The table lists 8 crystals that contain sodium with their band gap and density. We calculate all values with PBE in VASP.

```json
[
  {"crystal": "K2NaBCl6", "structure": "P1", "band gap (eV)": 4.8, "density (g/cm³)": 1.923},
  {"crystal": "Na2S3", "structure": "R-3m", "band gap (eV)": 0.0, "density (g/cm³)": 1.971},
  {"crystal": "Na3AlO3", "structure": "C2/m", "band gap (eV)": 2.5, "density (g/cm³)": 2.380},
  {"crystal": "Na2B5", "structure": "P4/mmm", "band gap (eV)": 0.0, "density (g/cm³)": 1.043},
  {"crystal": "Na2Hf", "structure": "cubic Laves", "band gap (eV)": 0.0, "density (g/cm³)": 4.878},
  {"crystal": "NaF", "structure": "wurtzite", "band gap (eV)": 5.5, "density (g/cm³)": 2.240},
  {"crystal": "BaNa3", "structure": "Cu3Au type", "band gap (eV)": 0.0, "density (g/cm³)": 1.838},
  {"crystal": "Na3TlCl4", "structure": "I4/mmm", "band gap (eV)": 3.2, "density (g/cm³)": 3.196}
]
```

We find no clear link between the density and the band gap in these crystals. Expect PBE to give volumes slightly above measured ones, and densities slightly too low.